I ran EAM calculations in LAMMPS for 7 films with (001) faces, and the table gives their surface energy and mean nearest-neighbour distance.

```
crystal,crystal structure,film,surface energy (J/m²),mean nearest-neighbour distance (Å)
MgAl(001),P2/m,22.7 Å,0.64,2.8844
CuAg(001),C2/m,4.3 Å,1.20,2.6071
Cu(001),fcc,9.1 Å,1.29,2.5419
Pd(001),fcc,17.6 Å,1.63,2.7311
Al2Cu2Pt(001),C2/m,17.8 Å,1.70,2.6009
NiPd(001),Pmmn,21.6 Å,1.76,2.5577
Co(001),fcc,5.3 Å,2.75,2.4747
```

Where the mean nearest-neighbour distance is larger, the surface energy is mostly lower. Al2Cu2Pt(001) does not follow this: its mean nearest-neighbour distance is larger than that of Cu(001) (2.6009 Å against 2.5419 Å), yet its surface energy is higher (1.70 J/m² against 1.29 J/m²). At the top of the mean nearest-neighbour distance range is MgAl(001) with 2.8844 Å, and at the bottom is Co(001) with 2.4747 Å.